# Table of density, elastic constant C44 and mean nearest-neighbour distance for crystals that contain rubidium

The values below are density, elastic constant C44 and mean nearest-neighbour distance of 18 crystals that contain rubidium, computed with SevenNet-l3i5 as implemented in SevenNet.

\begin{tabular}{lrrrr}
\hline
crystal & structure & density (g/cm³) & C44 (GPa) & mean nearest-neighbour distance (Å) \\
\hline
RbLaSn2O6 & P4/mmm & 6.602 & 76 & 2.22 \\
Cs2RbCl3 & I4/mmm & 2.979 & 1 & 3.42 \\
CsRbBr2 & P4/mmm & 3.946 & 3 & 3.70 \\
Cs2RbBr3 & I4/mmm & 3.375 & 1 & 3.58 \\
Rb3K3Au2O2 & P-4m2 & 4.053 & 8 & 2.94 \\
CsRbHfCl6 & F-43m & 3.396 & 5 & 2.75 \\
CsRbTiCl6 & F-43m & 2.808 & 5 & 2.66 \\
RbIn6Ni4 & P-6m2 & 7.548 & 21 & 2.69 \\
Cs2RbF3 & I4/mmm & 4.153 & 10 & 2.92 \\
Rb2CrAgF6 & Fm-3m & 4.307 & 11 & 2.24 \\
CsRbSnCl6 & F-43m & 3.081 & 5 & 2.76 \\
RbBiF4 & R-3m & 5.428 & 19 & 2.42 \\
Rb2NaCrF6 & Fm-3m & 3.789 & 21 & 2.21 \\
Rb2ZnCoCl6 & P-3m1 & 3.173 & 0 & 2.68 \\
Rb4MoS4 & P-43m & 2.985 & 4 & 2.80 \\
RbLaZr2O6 & P4/mmm & 5.666 & 63 & 2.26 \\
Rb2Hf2O5 & P4/mmm & 6.674 & 38 & 2.24 \\
RbLaSn2S6 & P4/mmm & 4.254 & 16 & 2.73 \\
\hline
\end{tabular}

As a tendency, the elastic constant C44 grows with the density across these crystals. The tendency does not hold for Cs2RbBr3 and CsRbTiCl6. With 3.375 g/cm³ against 2.808 g/cm³, Cs2RbBr3 leads in density, while its elastic constant C44 of 1 GPa is lower than the 5 GPa of CsRbTiCl6.